The table lists the Young's modulus, elastic constant C11 and transverse speed of sound of 12 crystals that contain tungsten. All values were calculated with PET-MAD-S 1.6 in UPET 0.3.1.

<table>
<tr><th>crystal</th><th>Young's modulus (GPa)</th><th>C11 (GPa)</th><th>transverse speed of sound (km/s)</th></tr>
<tr><td>ZrTi2WC4 (I-4m2)</td><td>409.80</td><td>557.81</td><td>4.6</td></tr>
<tr><td>ZrNb3WC5 (R3m)</td><td>399.86</td><td>486.04</td><td>4.2</td></tr>
<tr><td>Nb2W2CN3 (P3m1)</td><td>473.30</td><td>502.06</td><td>4.1</td></tr>
<tr><td>NbWSi2Ge2 (P4mm)</td><td>340.67</td><td>297.25</td><td>4.0</td></tr>
<tr><td>WMoSiB (P3m1)</td><td>347.04</td><td>357.94</td><td>3.7</td></tr>
<tr><td>TiWPC (R3m)</td><td>283.72</td><td>350.70</td><td>3.5</td></tr>
<tr><td>TaNbWC3 (I4mm)</td><td>333.70</td><td>465.41</td><td>3.2</td></tr>
<tr><td>W2MoN3 (P-62m)</td><td>327.89</td><td>505.80</td><td>3.0</td></tr>
<tr><td>V2W (cubic Laves)</td><td>209.58</td><td>327.91</td><td>2.6</td></tr>
<tr><td>TaWMo2 (Heusler)</td><td>250.50</td><td>335.55</td><td>2.6</td></tr>
<tr><td>Cu3W4 (P6/mmm)</td><td>219.68</td><td>387.37</td><td>2.3</td></tr>
<tr><td>HfWSi (P3m1)</td><td>158.22</td><td>216.00</td><td>2.2</td></tr>
</table>

Nb2W2CN3 has the highest Young's modulus in the table, 473.30 GPa. HfWSi has the lowest Young's modulus, 158.22 GPa. As a rule, the transverse speed of sound is higher where the Young's modulus is higher. The rule is not strict. Compare Nb2W2CN3 and ZrTi2WC4. The Young's modulus of Nb2W2CN3 is higher: 473.30 GPa against 409.80 GPa. But its transverse speed of sound is lower: 4.1 km/s against 4.6 km/s. Split the table. The 5 crystals that contain carbon average 380.08 GPa in Young's modulus. The others average 264.80 GPa.